# Calculated volume per atom, maximum zone-centre phonon frequency without LO shift and electronic permittivity for crystals that contain caesium

Listed are 6 crystals that contain caesium with their volume per atom, maximum zone-centre phonon frequency without LO shift and electronic permittivity, as calculated with PBE+D3(BJ) in Quantum ESPRESSO 7.5.

```json
[
  {"crystal": "CsI (rock salt)", "volume per atom (Å³)": 57.1, "max. phonon at Γ, no LO shift (cm⁻¹)": 62.86, "electronic relative permittivity": 2.8},
  {"crystal": "CsBr (rock salt)", "volume per atom (Å³)": 47.9, "max. phonon at Γ, no LO shift (cm⁻¹)": 72.62, "electronic relative permittivity": 2.6},
  {"crystal": "Cs2HgTe (Heusler)", "volume per atom (Å³)": 43.9, "max. phonon at Γ, no LO shift (cm⁻¹)": 72.75, "electronic relative permittivity": 6.3},
  {"crystal": "CsCl (rock salt)", "volume per atom (Å³)": 42.2, "max. phonon at Γ, no LO shift (cm⁻¹)": 97.70, "electronic relative permittivity": 2.4},
  {"crystal": "Cs2HgSe (Heusler)", "volume per atom (Å³)": 39.1, "max. phonon at Γ, no LO shift (cm⁻¹)": 77.68, "electronic relative permittivity": 6.3},
  {"crystal": "CsF (rock salt)", "volume per atom (Å³)": 27.6, "max. phonon at Γ, no LO shift (cm⁻¹)": 111.76, "electronic relative permittivity": 2.3}
]
```

A larger volume per atom generally goes with a lower maximum zone-centre phonon frequency without LO shift in this set. An exception: the volume per atom of CsCl is larger than that of Cs2HgSe (42.2 Å³ against 39.1 Å³), whereas its maximum zone-centre phonon frequency without LO shift is higher (97.70 cm⁻¹ against 77.68 cm⁻¹).